Calculated values: minimum direct gaps of crystals that contain caesium

For 6 crystals that contain caesium I calculated minimum direct gaps with rev-vdW-DF2. The runs were done in VASP 6.6.1, and the results are in the table. The structures had been relaxed with PBE beforehand. Mean atomic mass comes from the formula alone, not from the calculations.

```
crystal           mean atomic mass (u)  minimum direct gap (eV)
Cs4SnPbSe6 (Cm)                 110.95                    0.997
Cs2PbO3 (Cmc2_1)                 86.84                    1.411
Cs6IClO2 (P-6m2)                 99.18                    1.533
CsGaS2 (C2/c)                    66.69                    2.833
Cs4TlF5 (C2/m)                   83.10                    4.574
Cs4RbF5 (C2/m)                   71.21                    5.352
```

The largest minimum direct gap in the table belongs to Cs4RbF5 (5.352 eV), the smallest to Cs4SnPbSe6 (0.997 eV). Crystals with a larger minimum direct gap tend to have a lower mean atomic mass, though not without exceptions. Compare Cs6IClO2 with Cs2PbO3: minimum direct gap 1.533 eV against 1.411 eV, so Cs6IClO2 has the larger minimum direct gap. Its mean atomic mass, 99.18 u, is still higher than the 86.84 u of Cs2PbO3.